Calculated net spin moment per atom, degree of spin polarisation near the Fermi level and mean nearest-neighbour distance for crystals of space group Pmc2_1

The net spin moment per atom, degree of spin polarisation near the Fermi level and mean nearest-neighbour distance of 10 crystals of space group Pmc2_1 were computed in VASP 6.6.1 at the PBEsol level and are listed here.

| crystal | net moment per atom (μB) | degree of spin polarisation (%) | mean nearest-neighbour distance (Å) |
|---|---|---|---|
| Fe2CS | 0.158 | 4.6 | 1.9674 |
| ZrCoGe2 | 0.028 | 6.2 | 2.4593 |
| CrCoAs2 | 0.371 | 6.3 | 2.3410 |
| VPdPtSi | 0.284 | 28.9 | 2.5168 |
| FeMoB2 | 0.365 | 39.5 | 1.9842 |
| AlCoNO | 0.732 | 48.6 | 1.8394 |
| MnFeB2 | 0.773 | 60.2 | 1.9613 |
| FeCoB2 | 0.254 | 63.5 | 1.9508 |
| MnNiSeS | 0.754 | 78.5 | 2.2084 |
| CdCoO2 | 0.766 | 87.2 | 1.9961 |

The net spin moment per atom ranges from 0.028 μB for ZrCoGe2 to 0.773 μB for MnFeB2. Where the degree of spin polarisation near the Fermi level is higher, the net spin moment per atom is usually larger too. FeCoB2 and CrCoAs2 run against this tendency: FeCoB2 has the higher degree of spin polarisation near the Fermi level (63.5 % against 6.3 %), yet its net spin moment per atom is smaller, 0.254 μB against 0.371 μB. MnNiSeS and MnFeB2 form a further exception. The degree of spin polarisation near the Fermi level of MnNiSeS, 78.5 %, is higher than the 60.2 % of MnFeB2, but its net spin moment per atom, 0.754 μB, is smaller than the 0.773 μB of MnFeB2. With almost equal degrees of spin polarisation near the Fermi level of 6.2 % and 6.3 %, the crystals ZrCoGe2 and CrCoAs2 still differ in net spin moment per atom, at 0.028 μB and 0.371 μB.